Below, distance to the site's neighbours, substitution energy, change in volume per atom and gap between filled and empty levels for 6 tungsten-doped crystals. All of it was calculated in GPAW at the PBEsol level.

| crystal | crystal structure | defect | mean distance to neighbours (Å) | substitution energy (eV) | change in volume (%) | gap between filled and empty levels (eV) |
|---|---|---|---|---|---|---|
| ScTa2AlO8 | Imm2 | W-doped, cell of 36 atoms | 1.98 | 3.16 | -0.43 | 0.20 |
| YNbO4 | P2/c | W-doped, cell of 24 atoms | 1.90 | 3.07 | 0.13 | 0.06 |
| TaNb3As2P2 | Cm | W-doped, cell of 24 atoms | 2.53 | 1.29 | -0.84 | 0.00 |
| K2NbBiO6 | Fm-3m | W-doped, cell of 40 atoms | 1.96 | -6.22 | 0.70 | 0.00 |
| NbAs | I4_1md | W-doped, cell of 36 atoms | 2.58 | 1.46 | -0.49 | 0.00 |
| Cs2ReCl6 | Fm-3m | W-doped, cell of 36 atoms | 2.38 | -0.66 | 0.03 | 0.00 |

The substitution energy spans from W-doped K2NbBiO6, at -6.22 eV, to W-doped ScTa2AlO8, at 3.16 eV. On the whole, the crystals with a larger gap between filled and empty levels are also the ones with a higher substitution energy. These are neutral defects. The energies assume that atoms are exchanged with the pure elements.